## Maximum atomic spin moment and gap between filled and empty levels for point defects in crystals that contain chlorine

We calculated the maximum atomic spin moment and gap between filled and empty levels for 8 point defects in crystals that contain chlorine with HSE06 in the unnamed plane-wave code, and the results are listed below. Keep in mind that the structures were first relaxed with PBEsol, and only then were the values calculated with another method.

```
crystal        crystal structure                                      defect  max. spin moment of an atom (μB)  gap between filled and empty levels (eV)
Na6BrCl5                    C2/m  Cl vacancy (site 1 of 3), cell of 35 atoms                               0.0                                      0.83
Cs5RbCl6                   P-3m1  Cs vacancy (site 1 of 3), cell of 35 atoms                               0.1                                      0.00
Na3Ag2Cl5                   Immm                Ag vacancy, cell of 29 atoms                               0.2                                      0.17
Cd2H2BrClO2                 P3m1                                     11.1% S                               0.5                                      0.00
Cs3Rb3IBr2Cl3               Cmm2                   S-doped, cell of 36 atoms                               0.8                                      1.54
CdHClO                    P6_3mc                 H vacancy, cell of 31 atoms                               0.8                                      2.46
CsNiCl3                 P6_3/mmc                                      25% Cu                               1.7                                      2.50
Na6MnCl8                   Fm-3m  Cl vacancy (5-fold site), cell of 29 atoms                               4.5                                      0.87
```

As a general tendency, the gap between filled and empty levels is larger where the maximum atomic spin moment is larger. Cd2H2BrClO2 with 11.1% S and the Cl vacancy in Na6BrCl5 go against this. With 0.5 μB, Cd2H2BrClO2 with 11.1% S has the larger maximum atomic spin moment (for the Cl vacancy in Na6BrCl5 it is 0.0 μB), but the gap between filled and empty levels of Cd2H2BrClO2 with 11.1% S, 0.00 eV, is smaller than that of the Cl vacancy in Na6BrCl5, 0.83 eV.